**Results for films that contain indium: work function and density of states near the Fermi level**

For 8 films that contain indium, work function and density of states near the Fermi level were calculated with PBEsol in the unnamed plane-wave code. The table sums up what came out.

```
crystal        crystal structure                     film  work function (eV)  DOS within 0.2 eV of the Fermi level (states/eV per atom)
In5Bi2P3(100)              I-4m2                    6.6 Å               4.469                                                      0.171
GaInP2(11-20)               R-3m                    3.7 Å               4.746                                                      0.295
RbIn2Au4(101)             I4/mcm                   15.1 Å               3.506                                                      0.336
InCu6Sn(001)                   –  10 Å, In at the surface               4.397                                                      0.339
InAuSn(10-11)               R-3m                    8.0 Å               4.196                                                      0.342
InNiAg(100)                 I4mm                    9.4 Å               4.369                                                      0.563
La2GaIn(110)              P4/mmm                   10.7 Å               2.917                                                      0.883
Ti2InNi2(100)           P4_2/mnm                    3.4 Å               3.992                                                      1.279
```

In most cases a higher density of states near the Fermi level goes along with a smaller work function. The trend breaks for InNiAg(100) and RbIn2Au4(101). With 0.563 states/eV per atom against 0.336 states/eV per atom, the density of states near the Fermi level of InNiAg(100) is higher, while its work function of 4.369 eV is larger than the 3.506 eV of RbIn2Au4(101).

RbIn2Au4(101) and InCu6Sn(001) have nearly the same density of states near the Fermi level (0.336 states/eV per atom and 0.339 states/eV per atom), but their values for work function differ clearly: 3.506 eV against 4.397 eV. Of all the crystals listed, GaInP2(11-20) has the largest work function (4.746 eV) and La2GaIn(110) the smallest (2.917 eV).